The volume per atom and Fermi velocity given here for 17 crystals that contain palladium are computed values. They come from PBE calculations carried out with GPAW. Volumes from PBE tend to be slightly larger than measured volumes. As a result, the calculated densities are slightly too low.

| crystal | structure | volume per atom (Å³) | mean Fermi velocity (×10⁵ m/s) |
|---|---|---|---|
| Mg3Pd | Cu3Au type | 18.543 | 9.9 |
| AgPdSn2 | P-3m1 | 22.144 | 9.4 |
| PdGe | zinc blende | 22.339 | 8.8 |
| PdS | rock salt | 16.184 | 8.6 |
| AuPdSnSb | P3m1 | 22.396 | 8.4 |
| MgPd | P4/mmm | 16.134 | 7.7 |
| In2Pd | R3m | 21.398 | 7.6 |
| Pd2Si | antifluorite | 15.730 | 5.5 |
| CoPd | P-3m1 | 13.377 | 3.7 |
| PdPt | R-3m | 15.393 | 3.3 |
| NiPd | CsCl type | 13.310 | 2.9 |
| Ni2Pd | CdI2 type | 12.609 | 2.6 |
| Pd3Ge | Cu3Au type | 15.191 | 2.5 |
| CoPd | CsCl type | 13.551 | 2.4 |
| CoPdSe2 | R-3m | 18.674 | 2.4 |
| CuPd3 | Pmmm | 14.619 | 2.3 |
| Ni3Pd | Pmmm | 12.114 | 2.2 |

The Fermi velocity generally increases with the volume per atom. This holds for most, though not necessarily all, of the crystals. CoPdSe2 and CoPd (P-3m1) run against this trend. CoPdSe2 has the larger volume per atom (18.674 Å³ against 13.377 Å³). Yet its Fermi velocity is lower, at 2.4 ×10⁵ m/s against 3.7 ×10⁵ m/s. AuPdSnSb and Mg3Pd likewise depart from the tendency. Of the two, AuPdSnSb has the larger volume per atom (22.396 Å³ against 18.543 Å³). Its Fermi velocity (8.4 ×10⁵ m/s) is still lower than that of Mg3Pd (9.9 ×10⁵ m/s). The volume per atom of AuPdSnSb is the largest in this set, at 22.396 Å³. At the other end, Ni3Pd has a volume per atom of 12.114 Å³.